Point defects in crystals that contain selenium and their calculated outward shift of the neighbours and maximum shift of a host atom

We consider 12 point defects in crystals that contain selenium. Their outward shift of the neighbours and maximum shift of a host atom were calculated at the PET-OMAD-S+D3(BJ) level with UPET and are listed in the table.

| crystal | crystal structure | defect | mean outward shift of neighbours (Å) | max. shift of a host atom (Å) |
|---|---|---|---|---|
| ZrSe2 | Pca2_1 | Se vacancy (3-fold site), cell of 23 atoms | 0.21 | 0.4 |
| Zn2HgTe2Se | Cm | Hg-on-Se antisite, +4.5% biaxial strain in the (10-10) plane, cell of 24 atoms | 0.16 | 0.3 |
| GaCuSe2 | I-42d | Ga-on-Cu antisite, cell of 32 atoms | 0.09 | 0.1 |
| Sb2As2Te3Se3 | R3m | Te vacancy (site 1 of 3), cell of 29 atoms | 0.07 | 0.1 |
| W2SeS3 | P3m1 | Se-on-W antisite (next to 6 S), cell of 24 atoms | 0.07 | 0.1 |
| W3MoTe2Se6 | Pm | Se-on-Te antisite (next to 2 Mo and 1 W), cell of 24 atoms | -0.04 | 0.0 |
| W3MoSe6S2 | P3m1 | Se vacancy (site 3 of 6), cell of 35 atoms | -0.06 | 0.1 |
| Sb2Se3 | R-3m | Sb vacancy, cell of 34 atoms | -0.06 | 0.1 |
| W4TeSe7 | Cm | W vacancy (site 4 of 4), cell of 23 atoms | -0.06 | 0.1 |
| Sb4Te5Se | P1 | Sb vacancy (site 3 of 4), cell of 29 atoms | -0.13 | 0.3 |
| BiSb3Te5Se | Cm | Te vacancy (site 2 of 5), cell of 29 atoms | -0.17 | 0.2 |
| InSe | R3m | Se vacancy (site 1 of 2), −0.5% biaxial strain in the (0001) plane, cell of 27 atoms | -0.39 | 0.4 |

The largest outward shift of the neighbours in the table belongs to the Se vacancy in ZrSe2 (0.21 Å), and the smallest to the Se vacancy in InSe (-0.39 Å). Sorting the crystals by outward shift of the neighbours does not bring any clear order into their maximum shifts of a host atom.